# Table of ionisation energy, electron affinity, mean nearest-neighbour distance and band gap for films with (11-20) faces that contain antimony

I calculated the ionisation energy, electron affinity, mean nearest-neighbour distance and band gap of 17 films with (11-20) faces that contain antimony with PBE, using VASP 6.6.1, and collect the results in the table below.

| crystal | crystal structure | film | ionisation energy (eV) | electron affinity (eV) | mean nearest-neighbour distance (Å) | band gap (eV) |
|---|---|---|---|---|---|---|
| Al2GaSbAs2(11-20) | P3m1 | 4.2 Å | 5.335 | 3.676 | 2.4672 | 1.7 |
| In5SbAsP3(11-20) | R3m | 4.3 Å | 5.204 | 3.620 | 2.5734 | 1.6 |
| HfZnSb2(11-20) | R3m | 4.5 Å | 4.971 | 4.383 | 2.7144 | 0.6 |
| Sb(11-20) | R-3m | 6.6 Å | 4.686 | 4.384 | 2.8058 | 0.3 |
| AlSb(11-20) | wurtzite | 6.6 Å | 5.035 | 4.459 | 2.6754 | 0.6 |
| Al3Ga2SbAs4(11-20) | R3m | 8.2 Å | 5.044 | 4.069 | 2.4869 | 1.0 |
| PbSbAsO6(11-20) | P312 | 7.8 Å | 7.205 | 4.743 | 1.9156 | 2.5 |
| Al2SbP(11-20) | R3m | 8.3 Å | 5.118 | 4.177 | 2.4412 | 0.9 |
| Al2InSb3(11-20) | P3m1 | 4.5 Å | 5.027 | 3.696 | 2.6818 | 1.3 |
| Al4Bi2SbP(11-20) | P3m1 | 4.3 Å | 5.142 | 3.587 | 2.5605 | 1.6 |
| Al2InSb2As(11-20) | P3m1 | 8.7 Å | 4.862 | 3.974 | 2.6244 | 0.9 |
| InAlSb2(11-20) | R3m | 11.4 Å | 4.694 | 4.059 | 2.7296 | 0.6 |
| CaGa2Sb2(11-20) | R-3m | 4.4 Å | 4.276 | 3.439 | 2.6819 | 0.8 |
| BaCd2BiSb(11-20) | P3m1 | 9.9 Å | 3.702 | 3.288 | 3.0324 | 0.4 |
| AlGaSbP(11-20) | R3m | 6.2 Å | 5.029 | 4.837 | 2.4485 | 0.2 |
| CaZn2Sb2(11-20) | P-3m1 | 9.0 Å | 4.034 | 3.323 | 2.7823 | 0.7 |
| AlGaBiSb(11-20) | R3m | 9.0 Å | 4.413 | 3.843 | 2.7117 | 0.6 |

Crystals with a higher ionisation energy tend to have a smaller mean nearest-neighbour distance, although the trend is not strict. This does not hold for In5SbAsP3(11-20) and AlGaSbP(11-20). Although In5SbAsP3(11-20) has the higher ionisation energy (5.204 eV against 5.029 eV), its mean nearest-neighbour distance (2.5734 Å) is larger than that of AlGaSbP(11-20) (2.4485 Å). I find the highest ionisation energy for PbSbAsO6(11-20) (7.205 eV) and the lowest ionisation energy for BaCd2BiSb(11-20) (3.702 eV). The mean ionisation energy is 5.530 eV among the 5 crystals that contain arsenic and 4.677 eV among those that do not.